**Table of electron affinity, ionisation energy and band gap for sheets that contain tin**

Table lists 12 sheets that contain tin with electron affinity, ionisation energy and band gap, calculated with HSE06 in VASP. Structures relaxed beforehand with PBE+D3(BJ).

| crystal | form | electron affinity (eV) | ionisation energy (eV) | band gap (eV) |
|---|---|---|---|---|
| HfSnSe2S2 | 2 layers | 6.2 | 6.3 | 0.2 |
| SnSe2 | single layer | 5.1 | 6.5 | 1.4 |
| ZrSn3Se8 | 2 layers | 5.7 | 6.5 | 0.9 |
| Sn2Se3S | 2 layers | 5.2 | 6.6 | 1.3 |
| PtSnS4 | 3 layers | 4.9 | 6.6 | 1.8 |
| Sn2SeS3 | 4 layers | 5.4 | 6.9 | 1.5 |
| Pt3SnS8 | single layer | 4.5 | 6.9 | 2.3 |
| Hf2TiSnS8 | single layer | 5.5 | 6.9 | 1.3 |
| Zr2PtSnS8 | 2 layers | 5.1 | 7.0 | 1.9 |
| ZrSnS4 | 4 layers | 6.2 | 7.0 | 0.8 |
| HfSnS4 | 2 layers | 6.1 | 7.2 | 1.1 |
| SnS2 | turned 180°, S over a deeper S | 5.0 | 7.3 | 2.3 |

- Crystals that contain platinum: 3, mean band gap 2.0 eV. All others: mean 1.2 eV.
- Where the electron affinity is larger, the band gap is mostly smaller.
- Exception: Sn2SeS3 has the larger electron affinity (5.4 eV vs 5.1 eV for SnSe2), but its band gap is larger (1.5 eV vs 1.4 eV).